### Density of states near the Fermi level, maximum zone-centre phonon frequency without LO shift, mean nearest-neighbour distance and Fermi velocity for a set of crystals of two elements

The table below lists the density of states near the Fermi level, maximum zone-centre phonon frequency without LO shift, mean nearest-neighbour distance and Fermi velocity of 12 crystals of two elements. I calculate all values with WC in Quantum ESPRESSO.

```
crystal               DOS within 0.2 eV of the Fermi level (states/eV per atom)  max. phonon at Γ, no LO shift (cm⁻¹)  mean nearest-neighbour distance (Å)  mean Fermi velocity (×10⁵ m/s)
TaPd3 (Cu3Au type)                                                        1.617                                206.21                                 2.78                           2.090
CoPt (CsCl type)                                                          1.653                                204.97                                 2.58                           2.431
TaPt3 (Cu3Au type)                                                        1.274                                161.32                                 2.80                           2.546
YZn (CsCl type)                                                           1.160                                148.33                                 3.05                           2.860
AlCo (CsCl type)                                                          0.419                                339.12                                 2.44                           3.169
FeCo (CsCl type)                                                          0.684                                255.09                                 2.43                           4.013
ScRu (CsCl type)                                                          0.918                                216.65                                 2.75                           5.179
Al2Co (antifluorite)                                                      0.625                                329.08                                 2.43                           5.677
NiSi2 (fluorite)                                                          0.299                                326.45                                 2.34                           6.684
AlNi (CsCl type)                                                          0.412                                299.89                                 2.48                           7.048
AlPt (CsCl type)                                                          0.332                                219.67                                 2.65                          10.097
AuSn (NiAs type)                                                          0.327                                162.07                                 2.82                          11.444
```

On the whole, the maximum zone-centre phonon frequency without LO shift falls as the mean nearest-neighbour distance rises: where the mean nearest-neighbour distance is larger, the maximum zone-centre phonon frequency without LO shift tends to be lower. AlCo and NiSi2 go against this: AlCo has the larger mean nearest-neighbour distance (2.44 Å against 2.34 Å), yet its maximum zone-centre phonon frequency without LO shift is higher, 339.12 cm⁻¹ against 326.45 cm⁻¹. AlCo has a maximum zone-centre phonon frequency without LO shift of 339.12 cm⁻¹ and FeCo one of 255.09 cm⁻¹, although their mean nearest-neighbour distance is almost the same (2.44 Å and 2.43 Å).